Using VASP 6.6.1 with LAK, we calculated the maximum gap near the Fermi level and maximum atomic spin moment of 10 point defects in crystals that contain potassium. Here are the numbers. Before these calculations, all structures were relaxed with r2SCAN.

| crystal | crystal structure | defect | max. gap near the Fermi level (eV) | max. spin moment of an atom (μB) |
|---|---|---|---|---|
| K2NaAlF6 | Fm-3m | K vacancy, cell of 39 atoms | 8.04 | 0.04 |
| KMgF3 | cubic perovskite | 12.5% Cu | 4.81 | 0.81 |
| KAlSiO4 | P31c | 25% Ba | 4.24 | 0.08 |
| K2CO3 | C2/c | 25% B | 3.85 | 0.30 |
| KReO4 | I4_1/a | Sr-doped, cell of 24 atoms | 3.84 | 0.36 |
| K3NbO8 | I-42m | 16.7% Ca | 2.81 | 0.43 |
| K2BrCl | R-3m | Se-doped, cell of 28 atoms | 2.70 | 0.53 |
| KTaO3 | cubic perovskite | Ta vacancy, cell of 39 atoms | 1.97 | 0.55 |
| KSn2Cl5 | I4/mcm | 25% In | 1.71 | 0.42 |
| K3Ag3As2 | R-3m | Ge-doped, cell of 32 atoms | 0.94 | 0.23 |

The maximum atomic spin moment does not follow the maximum gap near the Fermi level in any obvious way here. Looking at the maximum atomic spin moment, KMgF3 with 12.5% Cu comes out on top with 0.81 μB, and the K vacancy in K2NaAlF6 comes last with 0.04 μB.